Below you'll find densities of states near the Fermi level for 6 crystals that contain rhenium. These are calculated values. I used Quantum ESPRESSO with rVV10. The structures were relaxed first, with rev-vdW-DF2. These calculations used them as they were. The mean atomic mass isn't a calculated result. It follows from the formula.

```
crystal    structure  mean atomic mass (u)  DOS within 0.2 eV of the Fermi level (states/eV per atom)
ReMoTe4        P-6m2                   132                                                        0.7
ReSnS4          P2/m                    72                                                        0.6
ReMoSe4        P-6m2                   100                                                        0.6
ReTeSe         P-6m2                   131                                                        1.0
Re2Te2SeS       P3m1                   123                                                        0.9
PtReS4          P2/m                    85                                                        0.5
```

Of all these crystals, ReTeSe has the highest density of states near the Fermi level and PtReS4 the lowest. The values are 1.0 states/eV per atom and 0.5 states/eV per atom. Crystals with a higher density of states near the Fermi level mostly have a higher mean atomic mass as well. It's a tendency, not a rule. ReSnS4 and PtReS4 go against this. ReSnS4 has the higher density of states near the Fermi level of the two (0.6 states/eV per atom against 0.5 states/eV per atom), but its mean atomic mass is lower: 72 u against 85 u. Group the crystals by whether they contain tellurium. The 3 that do have a mean density of states near the Fermi level of 0.9 states/eV per atom. The others come to 0.6 states/eV per atom.